Calculations with r2SCAN in the unnamed plane-wave code supply the mean nearest-neighbour distance, density and band gap of 12 crystals of space group C222_1, and these values make up the table below. It should be kept in mind that the mean atomic mass follows from the formula alone and is not a computed result.

| crystal | mean nearest-neighbour distance (Å) | density (g/cm³) | band gap (eV) | mean atomic mass (u) |
|---|---|---|---|---|
| Ga2InN3 | 1.987 | 6.480 | 1.13 | 49 |
| AlB2Sb3 | 2.359 | 5.298 | 0.52 | 69 |
| AlGaInAs3 | 2.493 | 4.910 | 1.06 | 73 |
| AlGaInSb2P | 2.566 | 4.846 | 0.56 | 81 |
| SiGe2 | 2.429 | 4.805 | 1.07 | 58 |
| Ga2CuPSeS | 2.328 | 4.731 | 0.71 | 57 |
| NaLiIn2Se4 | 2.604 | 4.024 | 1.97 | 72 |
| BaSrSi4 | 2.709 | 3.824 | 0.00 | 56 |
| SnO2 | 1.928 | 3.663 | 2.81 | 50 |
| GeO2 | 1.731 | 3.578 | 4.25 | 35 |
| CO2 | 1.379 | 3.111 | 7.82 | 15 |
| SiO2 | 1.607 | 2.234 | 6.33 | 20 |

A general tendency may be observed here: the higher the mean atomic mass, the larger, as a rule, the mean nearest-neighbour distance. One exception is AlB2Sb3. Its mean atomic mass of 69 u exceeds the 56 u of BaSrSi4, while its mean nearest-neighbour distance, at 2.359 Å, is smaller than that of BaSrSi4, at 2.709 Å.